Crystals that contain ruthenium: Grüneisen parameter, bulk modulus and linear thermal expansion coefficient at 300 K

The table lists Grüneisen parameter, bulk modulus and linear thermal expansion coefficient at 300 K for 11 crystals that contain ruthenium. All values were calculated with PET-OMAD-S in UPET 0.3.1.

```
crystal,structure,Grüneisen parameter at 300 K,bulk modulus (GPa),linear thermal expansion at 300 K (×10⁻⁶/K)
Ga2Ru,Fddd,2.0,165.3,11.52
BaRu2As2,I4/mmm,1.2,77.1,10.86
Al3CoNiRu,P4mm,1.7,178.4,9.75
Al2NiRu,Heusler,1.8,183.4,9.64
ScRu,CsCl type,1.6,141.1,8.99
Al2RuOs,P4/mmm,1.8,220.4,7.60
RuTe2,Pa-3,1.4,111.2,7.42
NiRu3,P-6m2,2.1,290.1,7.11
RhRu,P-3m1,2.2,308.8,6.82
RuWN,P4/nmm,1.7,325.9,5.20
RuB2,Fddd,1.0,293.1,3.95
```

RuWN has the highest bulk modulus in the table, 325.9 GPa. BaRu2As2 has the lowest bulk modulus, 77.1 GPa. A higher bulk modulus mostly goes with a smaller linear thermal expansion coefficient at 300 K in this table. An example that breaks the trend is Al3CoNiRu, whose bulk modulus of 178.4 GPa is higher than the 111.2 GPa of RuTe2, but whose linear thermal expansion coefficient at 300 K of 9.75 ×10⁻⁶/K is larger than the 7.42 ×10⁻⁶/K of RuTe2. For NiRu3 and RuB2, the bulk modulus is close (290.1 GPa, 293.1 GPa). The linear thermal expansion coefficient at 300 K is 7.11 ×10⁻⁶/K for NiRu3 and 3.95 ×10⁻⁶/K for RuB2.